This entry covers 9 oxygen interstitials. Their maximum atomic spin moment, gap between filled and empty levels and defect formation energy were calculated with PBE, using the unnamed code.

```
crystal	crystal structure	defect	max. spin moment of an atom (μB)	gap between filled and empty levels (eV)	defect formation energy (eV)
Gd2O3	Ia-3	O interstitial, cell of 41 atoms	6.79	0.00	6.79
MnCO3	R-3c	O interstitial, cell of 41 atoms	4.17	1.84	2.47
NaMnO2	P2/c	O interstitial, cell of 33 atoms	3.05	1.44	1.62
NiSb2O4	P4_2/mbc	O interstitial, cell of 29 atoms	1.55	0.74	-0.18
KBa3Ru2O9	P6_3/mmc	O interstitial, cell of 31 atoms	1.20	0.00	0.22
SrTiO3	cubic perovskite	O interstitial, cell of 41 atoms	1.09	1.16	3.87
BaSrHf2O6	Cmmm	O interstitial, cell of 31 atoms	1.08	0.97	2.77
TiVP4O14	P1	O interstitial, cell of 41 atoms	0.77	0.12	2.02
GaInCu2O4	P-6m2	O interstitial, cell of 49 atoms	0.44	0.14	0.15
```

No clear link between gap between filled and empty levels and maximum atomic spin moment appears here.

All defects here carry no charge. Atoms are exchanged with the pure elements in computing their energies.